Table of band gap and electron affinity for films that contain oxygen

We calculate the band gap and electron affinity of 8 films that contain oxygen with vdW-DF-C09, using SIESTA 5.4.2, and collect the results in the table below. All structures come from a prior relaxation with r2SCAN.

| crystal | crystal structure | film | band gap (eV) | electron affinity (eV) |
|---|---|---|---|---|
| HfSiO4(110) | I4_1/amd | 4.6 Å | 3.966 | 3.832 |
| CaLaAlO4(100) | I4mm | 3.7 Å | 3.610 | 1.002 |
| Y2HfO5(001) | Cmcm | 16.1 Å | 3.441 | 0.879 |
| SrHfO3(100) | Pnma | 5.8 Å | 3.352 | 1.304 |
| TaAlO4(110) | I4_1md | 6.9 Å | 3.279 | 4.672 |
| MgO(11-20) | wurtzite | 8.3 Å | 3.107 | 2.282 |
| HfSnO4(010) | Pnc2 | 4.9 Å | 2.247 | 5.372 |
| LiInSi2O6(001) | C2/c | 5.1 Å | 1.139 | 4.875 |

For band gap, the values run between 1.139 eV for LiInSi2O6(001) and 3.966 eV for HfSiO4(110). The table shows a tendency for band gap to fall where electron affinity rises. Compare HfSiO4(110) with Y2HfO5(001): HfSiO4(110) has the larger electron affinity, 3.832 eV against 0.879 eV, while its band gap of 3.966 eV is larger than the 3.441 eV of Y2HfO5(001).